Minimum direct gaps of crystals of four elements

Below, the minimum direct gaps of 16 crystals of four elements are shown. These values were obtained from PBEsol calculations in ABINIT 10.8.3. A separate method, PBE, was used earlier to relax the structures. The mean atomic mass is not a result of the calculations. It follows from the formula.

```
crystal             minimum direct gap (eV)  mean atomic mass (u)
CsRbMg2Cl6 (P-6m2)                      4.8                 47.97
Cs2LiLaCl6 (Fm-3m)                      4.6                 62.44
KNbSO2 (P4mm)                           1.7                 39.21
CsBaBr2Cl (P4/mmm)                      4.2                 93.10
BaSrHf2O6 (P4/mmm)                      3.8                 67.79
MgZrAl2O6 (R32)                         3.7                 26.55
Zn2Pb2TeSe3 (Fmm2)                      0.7                113.71
Mg2Zn2TeSe3 (Fmm2)                      1.4                 67.99
HfSiSnO6 (P2)                           3.4                 46.81
AlInAsP (P3m1)                          0.6                 61.92
Ba2ScTaO6 (Amm2)                        1.7                 59.66
Sr2ZrTiO6 (P4/mmm)                      2.4                 41.03
Li2TaNbO6 (R-3)                         2.9                 38.37
ScAl2GaO6 (R3)                          4.1                 26.46
BaZr2PbO6 (P4/mmm)                      3.3                 62.30
Be2InN2Cl (P-6m2)                       0.8                 32.72
```

For these crystals, the minimum direct gap cannot be told from the mean atomic mass. No clear relation is found. A close pair in mean atomic mass is formed by Cs2LiLaCl6 and AlInAsP, with 62.44 u and 61.92 u. In minimum direct gap they are clearly apart: 4.6 eV and 0.6 eV. Of these crystals, 3 contain caesium. Their mean minimum direct gap is 4.5 eV. For the others, it is 2.3 eV.